**Table of distance to the site's neighbours and density of states near the Fermi level for aluminium-doped crystals that contain nickel**

Calculations with r2SCAN in the unnamed plane-wave code gave the distance to the site's neighbours and density of states near the Fermi level of 10 aluminium-doped crystals that contain nickel shown in the table.

```json
[
  {"crystal": "ThInNi", "crystal structure": "P-62m", "defect": "Al-doped, cell of 27 atoms", "mean distance to neighbours (Å)": 3.028, "DOS within 0.4 eV of the Fermi level (states/eV per atom)": 0.56},
  {"crystal": "ZrNi3", "crystal structure": "P6_3/mmc", "defect": "Al-doped, cell of 24 atoms", "mean distance to neighbours (Å)": 2.663, "DOS within 0.4 eV of the Fermi level (states/eV per atom)": 0.46},
  {"crystal": "In2Ni3S2", "crystal structure": "R-3m", "defect": "Al-doped, cell of 28 atoms", "mean distance to neighbours (Å)": 2.596, "DOS within 0.4 eV of the Fermi level (states/eV per atom)": 0.42},
  {"crystal": "NiPtIr2Si4", "crystal structure": "Pm", "defect": "Al-doped, cell of 32 atoms", "mean distance to neighbours (Å)": 2.581, "DOS within 0.4 eV of the Fermi level (states/eV per atom)": 0.22},
  {"crystal": "InNi3", "crystal structure": "Cu3Au type", "defect": "Al-doped, cell of 32 atoms", "mean distance to neighbours (Å)": 2.530, "DOS within 0.4 eV of the Fermi level (states/eV per atom)": 0.73},
  {"crystal": "FeNi", "crystal structure": "P4/mmm", "defect": "Al-doped, cell of 32 atoms", "mean distance to neighbours (Å)": 2.523, "DOS within 0.4 eV of the Fermi level (states/eV per atom)": 0.60},
  {"crystal": "MgGa3Ni4", "crystal structure": "R-3m", "defect": "Al-doped, cell of 32 atoms", "mean distance to neighbours (Å)": 2.467, "DOS within 0.4 eV of the Fermi level (states/eV per atom)": 0.47},
  {"crystal": "KNi2Se2", "crystal structure": "I4/mmm", "defect": "Al-doped, cell of 25 atoms", "mean distance to neighbours (Å)": 2.433, "DOS within 0.4 eV of the Fermi level (states/eV per atom)": 0.91},
  {"crystal": "NiCu2SnSe4", "crystal structure": "I-4", "defect": "Al-doped, cell of 32 atoms", "mean distance to neighbours (Å)": 2.416, "DOS within 0.4 eV of the Fermi level (states/eV per atom)": 0.65},
  {"crystal": "Sr2Ni2SiGe", "crystal structure": "Pmm2", "defect": "Al-doped, cell of 24 atoms", "mean distance to neighbours (Å)": 2.406, "DOS within 0.4 eV of the Fermi level (states/eV per atom)": 0.76}
]
```

A larger distance to the site's neighbours mostly goes with a lower density of states near the Fermi level. Al-doped ThInNi departs from the tendency relative to Al-doped NiPtIr2Si4: distance to the site's neighbours 3.028 Å against 2.581 Å, density of states near the Fermi level 0.56 states/eV per atom against 0.22 states/eV per atom. Its density of states near the Fermi level is thus higher although its distance to the site's neighbours is larger. Among the crystals listed, distance to the site's neighbours is largest for Al-doped ThInNi and smallest for Al-doped Sr2Ni2SiGe, with 3.028 Å and 2.406 Å respectively.